Using UPET 0.3.1 and PET-OMAD-S, the formation energy and volume per atom were calculated for 10 crystals of space group P3m1, as listed in the table below.

```
crystal	formation energy (eV/atom)	volume per atom (Å³)
Si3Ge3C2	0.933	17.313
SnGeSiC	0.358	18.312
InCuAg2	0.112	16.877
Si5SnC6	-0.005	11.223
AlCu	-0.038	13.480
SrAlSnH	-0.482	21.407
ZrTa2MoC2	-0.533	13.851
ZnBe3Se4	-0.742	18.260
Zn8SeS7	-0.804	19.598
Sc3Ga2InN6	-1.052	13.420
```

The formation energy ranges from −1.052 eV/atom for Sc3Ga2InN6 up to 0.933 eV/atom for Si3Ge3C2. Knowing the formation energy of a crystal in this table tells you little about its volume per atom.